## Crystals of two elements: calculated energy of the first bright exciton and refractive index at 589 nm with excitons

We calculated the energy of the first bright exciton and refractive index at 589 nm with excitons of 8 crystals of two elements with HSE06+BSE, using VASP, and the results are collected in the following table. Structural relaxation had been carried out beforehand using r2SCAN+rVV10. Unlike the other columns, the mean atomic mass is determined by the formula alone and is not a result of the calculations.

```
crystal    structure  first bright exciton (eV)  refractive index at 589 nm, with excitons  mean atomic mass (u)
BN          wurtzite                        9.4                                      2.164                 12.41
BS              R-3m                        3.8                                      2.660                 21.44
BN          P6_3/mmc                        5.2                                      2.183                 12.41
BN       zinc blende                       10.0                                      2.197                 12.41
MoO3          P2_1/m                        2.9                                      2.489                 35.99
AlS             R-3m                        2.8                                      2.672                 29.52
BN               R3m                        5.2                                      2.207                 12.41
MoO3            Pnma                        3.0                                      2.491                 35.99
```

Among the crystals considered, AlS has the highest refractive index at 589 nm with excitons (2.672) and BN (wurtzite) the lowest (2.164). The energy of the first bright exciton tends to be lower where the refractive index at 589 nm with excitons is higher, although the trend is not strict. One departure from the trend involves BS and MoO3 (P2_1/m): BS has the higher refractive index at 589 nm with excitons of the two (2.660 versus 2.489) but the higher energy of the first bright exciton (3.8 eV versus 2.9 eV). Comparable values of the refractive index at 589 nm with excitons (2.197 for BN (zinc blende), 2.207 for BN (R3m)) are accompanied by distinctly different values of the energy of the first bright exciton (10.0 eV and 5.2 eV).